**Mean nearest-neighbour distance and density of states near the Fermi level: results for crystals that contain zinc**

This table covers 7 crystals that contain zinc. Listed are mean nearest-neighbour distance and density of states near the Fermi level, calculated at the PBE level with VASP.

| crystal | structure | mean nearest-neighbour distance (Å) | DOS within 0.2 eV of the Fermi level (states/eV per atom) |
|---|---|---|---|
| Nb6ZnNi | Pm-3 | 2.60 | 1.45 |
| LiGd2ZnIn2 | P-6m2 | 2.95 | 0.73 |
| Zn4Ni3Pt | R3 | 2.46 | 0.49 |
| ZnGaHgSb2 | P2/m | 2.89 | 0.44 |
| Zn3Ga2Pt3 | Pm | 2.61 | 0.33 |
| ZnCdNiO3 | Imm2 | 2.02 | 0.24 |
| ZnGeSe2 | R-3m | 2.73 | 0.13 |

Knowing density of states near the Fermi level gives no clear indication of mean nearest-neighbour distance for these crystals. Of all entries, Nb6ZnNi shows the highest density of states near the Fermi level and ZnGeSe2 the lowest: 1.45 states/eV per atom against 0.13 states/eV per atom.